Crystals of space group Pmm2 that contain iodine compared by density and mean nearest-neighbour distance

Below are 6 crystals of space group Pmm2 that contain iodine with their density and mean nearest-neighbour distance, all computed with PET-OMat-S using UPET 0.3.1.

```
crystal,density (g/cm³),mean nearest-neighbour distance (Å)
CsGeI2Br,4.4,3.137
CsSnIBrCl,3.8,3.113
BaCaAsI,3.2,3.003
SrCaAsI,3.0,2.963
CaMgAsI,3.0,2.760
Ca2Mg2As2IBr,2.8,2.733
```

Of all entries, CsGeI2Br reaches the highest density, 4.4 g/cm³, while Ca2Mg2As2IBr has the lowest density, 2.8 g/cm³. In this table, a larger mean nearest-neighbour distance usually comes with a higher density. The 3 crystals that contain bromine have a mean density of 3.7 g/cm³, the others one of 3.1 g/cm³.